**Point defects in crystals that contain chlorine and their computed gap between filled and empty levels and maximum atomic spin moment**

The table below covers 6 point defects in crystals that contain chlorine. For each one it gives the gap between filled and empty levels and maximum atomic spin moment as I computed them with r2SCAN+rVV10 in VASP 6.6.1. All geometries had been relaxed with PBEsol before I ran these calculations.

```
crystal,crystal structure,defect,gap between filled and empty levels (eV),max. spin moment of an atom (μB)
LiAgCl2,R3m,"Te-doped, cell of 28 atoms",0.0,0.38
Na3Li3I2Cl4,P2/m,"Cl vacancy (site 2 of 2), cell of 23 atoms",0.4,0.02
ZnCl2,I-42d,"Ag-doped, cell of 30 atoms",0.6,0.37
NaMnCl3,R-3,"Fe-doped, cell of 30 atoms",0.9,4.52
Cs2BrCl,P4/mmm,"O-doped, cell of 32 atoms",2.1,0.71
CrH12IN4Cl2,C2/m,"Br-doped, cell of 40 atoms",2.8,2.94
```

I get the largest gap between filled and empty levels for Br-doped CrH12IN4Cl2, 2.8 eV, and the smallest gap between filled and empty levels for Te-doped LiAgCl2, 0.0 eV. In general, the maximum atomic spin moment and the gap between filled and empty levels go up together here. Where the maximum atomic spin moment is larger, the gap between filled and empty levels tends to be larger too. I'd point to Te-doped LiAgCl2 and the Cl vacancy in Na3Li3I2Cl4 as one exception. The maximum atomic spin moment is 0.38 μB for Te-doped LiAgCl2 and 0.02 μB for the Cl vacancy in Na3Li3I2Cl4, while the gap between filled and empty levels is 0.0 eV for Te-doped LiAgCl2 and 0.4 eV for the Cl vacancy in Na3Li3I2Cl4, so the gap between filled and empty levels of Te-doped LiAgCl2 is smaller despite its larger maximum atomic spin moment.